Computed density of states near the Fermi level and volume per atom across crystals that contain vanadium

Using PBEsol in VASP 6.6.1, the density of states near the Fermi level and volume per atom were calculated for 11 crystals that contain vanadium, and the results are tabulated below. Mean atomic masses are given for reference and follow from the formulae.

| crystal | structure | mean atomic mass (u) | DOS within 0.2 eV of the Fermi level (states/eV per atom) | volume per atom (Å³) |
|---|---|---|---|---|
| Sc2V2NiAg | P4/mmm | 60 | 1.044 | 15.913 |
| ScVZn2 | P4/mmm | 57 | 0.859 | 15.707 |
| VW3 | Cmmm | 151 | 0.476 | 15.063 |
| VW | I4_1/amd | 117 | 0.909 | 14.401 |
| V3WSi2 | Fmm2 | 65 | 1.030 | 13.307 |
| VFeSi2 | P2_1 | 41 | 0.826 | 11.818 |
| Hf4VC5 | I4/mmm | 82 | 0.281 | 11.587 |
| V2SiC | R-3m | 35 | 0.964 | 11.255 |
| VFeO4 | Cmmm | 28 | 0.696 | 9.127 |
| V2CN | P-3m1 | 32 | 0.816 | 8.743 |
| VN | P6_3/mmc | 32 | 0.356 | 8.406 |

The largest volume per atom belongs to Sc2V2NiAg and the smallest volume per atom to VN. On the whole, the mean atomic mass rises with the volume per atom. For Sc2V2NiAg and VW the order is different: Sc2V2NiAg has the larger volume per atom (15.913 Å³ versus 14.401 Å³), while its mean atomic mass (60 u) is lower than that of VW (117 u). The mean volume per atom is 14.257 Å³ over the 3 crystals that contain tungsten and 11.569 Å³ over the remainder.